The table holds the distance to the site's neighbours and change in volume per atom of 9 antimony-doped crystals. All values are my own calculations with PBE, run in VASP 6.6.1.

| crystal | crystal structure | defect | mean distance to neighbours (Å) | change in volume (%) |
|---|---|---|---|---|
| Ge2SiN4 | I-42d | Sb-doped, cell of 28 atoms | 2.10 | 3.6 |
| Si5PbC6 | P3m1 | Sb-doped, cell of 36 atoms | 2.14 | 2.5 |
| HfMnO3 | R3c | Sb-doped, cell of 40 atoms | 2.31 | 1.9 |
| NiSi2 | fluorite | Sb-doped, cell of 24 atoms | 2.49 | 4.4 |
| Ge | P6_3/mmc | Sb-doped, cell of 32 atoms | 2.69 | 2.2 |
| Cd3TeSe2 | P3m1 | Sb-doped, cell of 24 atoms | 2.80 | -0.3 |
| GaPt6Sn | P4/mmm | Sb-doped, cell of 32 atoms | 2.87 | 0.3 |
| MgCdSe2 | P3m1 | Sb-doped, cell of 36 atoms | 2.90 | 1.8 |
| Pb2TeSe | Pm | Sb-doped, cell of 24 atoms | 3.05 | -0.5 |

As a rule, a larger change in volume per atom goes with a smaller distance to the site's neighbours in this table. An exception I find is Sb-doped NiSi2, whose change in volume per atom (4.4 %) is larger than that of Sb-doped Si5PbC6 (2.5 %) while its distance to the site's neighbours (2.49 Å) is larger than that of Sb-doped Si5PbC6 (2.14 Å). Of all entries, Sb-doped Pb2TeSe comes out with the largest distance to the site's neighbours (3.05 Å), while Sb-doped Ge2SiN4 has the smallest (2.10 Å).